The 7 crystals with the cubic perovskite structure in the table were treated with vdW-DF in SIESTA 5.4.2, and their density, density of states near the Fermi level and lattice parameter a are given as calculated.

| crystal | density (g/cm³) | DOS within 0.2 eV of the Fermi level (states/eV per atom) | a (Å) |
|---|---|---|---|
| VAlO3 | 4.260 | 0.6 | 3.662 |
| CaVO3 | 4.075 | 0.3 | 3.841 |
| CaMoO3 | 4.788 | 0.4 | 3.996 |
| TaZnO3 | 7.564 | 0.4 | 4.013 |
| MgTaO3 | 6.465 | 0.3 | 4.022 |
| TaCdO3 | 8.533 | 0.4 | 4.050 |
| TaHgO3 | 10.659 | 0.3 | 4.060 |

Ordered by lattice parameter a, the crystals fall roughly into the same order of density. Compared with VAlO3, CaVO3 has a larger lattice parameter a (3.841 Å against 3.662 Å) but a lower density (4.075 g/cm³ against 4.260 g/cm³), contrary to the trend. At the top of the density scale stands TaHgO3 with 10.659 g/cm³, at the bottom CaVO3 with 4.075 g/cm³.